### Volume per atom, band gap and density across a set of crystals of space group Cmc2_1

These 6 crystals of space group Cmc2_1 are listed with their volume per atom, band gap and density, which we calculated with PBEsol in VASP 6.6.1.

\begin{tabular}{lrrr}
\hline
crystal & volume per atom (Å³) & band gap (eV) & density (g/cm³) \\
\hline
La2TiGeO7 & 12.242 & 2.6 & 6.3 \\
Rb2Se3 & 32.206 & 0.6 & 4.2 \\
Ca2YInSe5 & 25.064 & 1.3 & 5.0 \\
MgGeO2 & 11.831 & 1.8 & 4.5 \\
ScIn2N3 & 15.038 & 1.5 & 5.8 \\
Pd2As & 15.127 & 0.0 & 10.5 \\
\hline
\end{tabular}

Crystals with a larger band gap tend to have a smaller volume per atom, though not in every case. Take La2TiGeO7 and MgGeO2: the band gap is larger for La2TiGeO7 (2.6 eV against 1.8 eV), but the volume per atom is larger (12.242 Å³ against 11.831 Å³). The volume per atom spans from MgGeO2, at 11.831 Å³, to Rb2Se3, at 32.206 Å³. Band gaps from PBEsol are usually smaller than measured ones.